## Gap between filled and empty levels and maximum atomic spin moment of point defects in crystals that contain oxygen

This table lists the gap between filled and empty levels and maximum atomic spin moment of 8 point defects in crystals that contain oxygen. All values were calculated with PBE0@PBE in GPAW. All crystal structures were first relaxed with PBEsol, and the calculations were then done on those structures.

| crystal | crystal structure | defect | gap between filled and empty levels (eV) | max. spin moment of an atom (μB) |
|---|---|---|---|---|
| SrSb2O6 | P-31m | Sb vacancy, cell of 26 atoms | 2.34 | 0.41 |
| ZrHfO4 | P-4m2 | Zr vacancy, cell of 23 atoms | 2.22 | 0.41 |
| AlInO3 | R32 | 16.7% N | 2.15 | 0.26 |
| ZrHf3O8 | Amm2 | Hf vacancy (site 1 of 2), cell of 23 atoms | 2.12 | 0.41 |
| BaGaBH2O3 | P6_3/m | 16.7% Ge | 1.98 | 0.13 |
| SiO2 | C2 | Ag-doped, cell of 24 atoms | 1.53 | 0.16 |
| In2PO5 | P-1 | As-doped, cell of 32 atoms | 1.48 | 0.25 |
| Ba4Nb2O9 | P6_3/m | Ba vacancy (site 3 of 3), cell of 29 atoms | 1.09 | 0.16 |

The gap between filled and empty levels ranges from 1.09 eV for the Ba vacancy in Ba4Nb2O9 to 2.34 eV for the Sb vacancy in SrSb2O6. As a rule, the gap between filled and empty levels is larger where the maximum atomic spin moment is larger. This is a tendency, not a strict law. As-doped In2PO5 and BaGaBH2O3 with 16.7% Ge are an example where the tendency fails: the maximum atomic spin moment of As-doped In2PO5 is larger (0.25 μB against 0.13 μB), and still its gap between filled and empty levels, 1.48 eV, is smaller than the 1.98 eV found for BaGaBH2O3 with 16.7% Ge.